For 10 crystals of two elements, the density and density of states near the Fermi level given below were calculated with LDA using SIESTA 5.4.2. Mean atomic mass is fixed by the formula and needs no calculation.

```
crystal     structure  mean atomic mass (u)  density (g/cm³)  DOS within 0.2 eV of the Fermi level (states/eV per atom)
PdIr3      Cu3Au type                   171           20.387                                                        1.5
ScIr3      Cu3Au type                   155           17.869                                                        1.0
NiRu3            Pmm2                    90           12.027                                                        1.0
NiRu           P4/mmm                    80           11.403                                                        1.3
Ga2Pt    antifluorite                   112           10.899                                                        0.4
CuMo           P4/nmm                    80            9.967                                                        0.6
V3Pd2          I4/mmm                    73            9.153                                                        0.9
AlCu3            Pmmn                    54            7.827                                                        0.3
PdSi2        fluorite                    54            5.733                                                        0.3
CaGe             Cmcm                    56            4.044                                                        0.4
```

The density of states near the Fermi level broadly follows the density: crystals whose density is higher mostly have a higher density of states near the Fermi level. Although the density of Ga2Pt is higher than that of V3Pd2 (10.899 g/cm³ against 9.153 g/cm³), its density of states near the Fermi level is lower (0.4 states/eV per atom against 0.9 states/eV per atom). A second deviation occurs between AlCu3 and CaGe, where the higher density belongs to AlCu3 (7.827 g/cm³ against 4.044 g/cm³) but the density of states near the Fermi level of AlCu3, 0.3 states/eV per atom, is lower than that of CaGe, 0.4 states/eV per atom. LDA usually gives volumes slightly smaller than measured, and so densities slightly too high.